## Calculated volume per atom and longitudinal speed of sound of crystals of two elements

For 17 crystals of two elements, the volume per atom and longitudinal speed of sound listed here come from calculations with rev-vdW-DF2, carried out in VASP 6.6.1.

| crystal | structure | volume per atom (Å³) | longitudinal speed of sound (km/s) |
|---|---|---|---|
| SiC | P6_3mc | 10.45 | 12.1 |
| BP | zinc blende | 11.69 | 11.3 |
| AlN | wurtzite | 10.54 | 10.6 |
| WO3 | ReO3 type | 13.98 | 7.7 |
| BAs | zinc blende | 13.88 | 7.6 |
| TiS2 | Pa-3 | 17.80 | 6.8 |
| AlNi | CsCl type | 11.91 | 6.6 |
| ZnO | wurtzite | 12.14 | 5.9 |
| ZnO | zinc blende | 12.12 | 5.8 |
| GeS | rock salt | 19.80 | 5.5 |
| ZnS | P6_222 | 17.92 | 5.4 |
| InN | zinc blende | 15.85 | 5.4 |
| NiPt3 | Cu3Au type | 14.33 | 4.4 |
| As3P | R-3m | 20.87 | 4.3 |
| SnSe | rock salt | 27.35 | 3.9 |
| CuTe | NiAs type | 20.55 | 3.7 |
| PbSe | NiAs type | 29.71 | 3.2 |

- Broadly speaking, a larger volume per atom goes hand in hand with a lower longitudinal speed of sound in this table.
- WO3 and AlNi go against the tendency: WO3 has the larger volume per atom of the two (13.98 Å³ against 11.91 Å³), while its longitudinal speed of sound is higher (7.7 km/s against 6.6 km/s).
- PbSe has the lowest longitudinal speed of sound in the table (3.2 km/s), and SiC the highest (12.1 km/s).
- Close as BP and AlNi are in volume per atom (11.69 Å³ and 11.91 Å³), they stand well apart in longitudinal speed of sound: 11.3 km/s for BP, 6.6 km/s for AlNi.